# Calculated volume per atom and bulk modulus for crystals that contain magnesium

The numbers in this table are calculated, not measured: volume per atom and bulk modulus for 11 crystals that contain magnesium, from rev-vdW-DF2 runs in VASP.

| crystal | volume per atom (Å³) | bulk modulus (GPa) |
|---|---|---|
| MgI2 (CdI2 type) | 34.17 | 17.88 |
| MgZnCl4 (P-4m2) | 24.91 | 18.20 |
| MgZn3I8 (P-3m1) | 32.53 | 19.95 |
| MgCl2 (R-3m) | 22.15 | 24.14 |
| MgGa2Se4 (R-3m) | 24.48 | 33.58 |
| Mg2Ga2Te2S3 (P-3m1) | 24.08 | 35.64 |
| MgSe2 (Pa-3) | 22.52 | 53.38 |
| MgH2O2 (P-3m1) | 8.02 | 55.24 |
| Sr2MgS3 (P-3m1) | 23.73 | 58.39 |
| MgPb2S3 (P-3m1) | 23.39 | 63.67 |
| MgC2 (rutile) | 12.70 | 81.54 |

In most cases the crystal with the higher bulk modulus has the smaller volume per atom. Not every pair follows it. For Sr2MgS3 the bulk modulus is 58.39 GPa and for MgCl2 it is 24.14 GPa, but the volume per atom of Sr2MgS3 (23.73 Å³) is larger than that of MgCl2 (22.15 Å³).